**Notes on crystals that contain indium: band gap, Young's modulus and Debye temperature**

Each row is one of 10 crystals that contain indium. The columns hold the band gap, Young's modulus and Debye temperature. We calculated them in the unnamed code with PBE.

| crystal | band gap (eV) | Young's modulus (GPa) | elastic Debye temperature (K) |
|---|---|---|---|
| ZnAlInSe4 (I-4) | 1.484 | 49.9 | 229 |
| GaIn2SbAs2 (P3m1) | 0.000 | 63.3 | 232 |
| CuInS2 (Pmn2_1) | 0.000 | 61.5 | 268 |
| Ga3InS6 (R3) | 0.211 | 63.2 | 287 |
| In3O4 (Fd-3m) | 0.000 | 97.6 | 319 |
| YInB2N4 (Cm) | 0.686 | 86.4 | 381 |
| GaInN2 (Cm) | 0.357 | 184.8 | 464 |
| InAsO4 (Cmmm) | 0.000 | 188.4 | 507 |
| AlInO3 (cubic perovskite) | 0.000 | 210.3 | 555 |
| In4Si3GeO14 (R-3m) | 1.591 | 227.1 | 571 |

Crystals with a higher Young's modulus tend to have a higher Debye temperature as well. Take GaIn2SbAs2 and CuInS2. The Young's modulus of GaIn2SbAs2 is higher, 63.3 GPa against 61.5 GPa. But its Debye temperature is lower, 232 K against 268 K. In4Si3GeO14 has the highest Young's modulus in the table, at 227.1 GPa. ZnAlInSe4 has the lowest Young's modulus, at 49.9 GPa.